Calculated density, formation energy, mean nearest-neighbour distance and band gap of crystals of space group C2/c

Calculations with r2SCAN in VASP gave the density, formation energy, mean nearest-neighbour distance and band gap of 13 crystals of space group C2/c, which are collected in this table.

```
crystal    density (g/cm³)  formation energy (eV/atom)  mean nearest-neighbour distance (Å)  band gap (eV)
Pd3Ir                 14.4                        0.08                                2.695           0.00
NiPd3                 11.1                        0.00                                2.643           0.00
TiTaNbN3               9.7                       −1.42                                2.129           0.00
Hf2N2O                10.8                       −2.52                                2.077           2.52
BaCuAgO2               6.5                       −1.43                                2.032           2.14
SbO2                   6.6                       −1.57                                1.997           2.74
Ge2SnO6                5.0                       −1.79                                1.773           3.04
LuYSi2O7               5.1                       −3.54                                1.737           5.35
NaCaBO3                2.8                       −2.76                                1.728           3.94
LuScSi2O7              4.8                       −3.49                                1.721           4.99
LiInSi2O6              4.0                       −2.69                                1.705           4.56
Al2Si2O7               3.2                       −3.20                                1.642           6.08
SrTe2C2N2              3.9                       −0.28                                1.633           2.65
```

No crystal in the table had a mean nearest-neighbour distance above that of Pd3Ir, which was 2.695 Å, or below that of SrTe2C2N2, which was 1.633 Å. Where the mean nearest-neighbour distance was larger, the density was usually higher too. NaCaBO3 and LiInSi2O6 went against this. With a mean nearest-neighbour distance of 1.728 Å, NaCaBO3 exceeded LiInSi2O6, at 1.705 Å, yet the density of NaCaBO3 was 2.8 g/cm³ and thus lower than the 4.0 g/cm³ of LiInSi2O6.

Some of these crystals exist only on paper, and calculations of this kind could not show whether all of them can be made.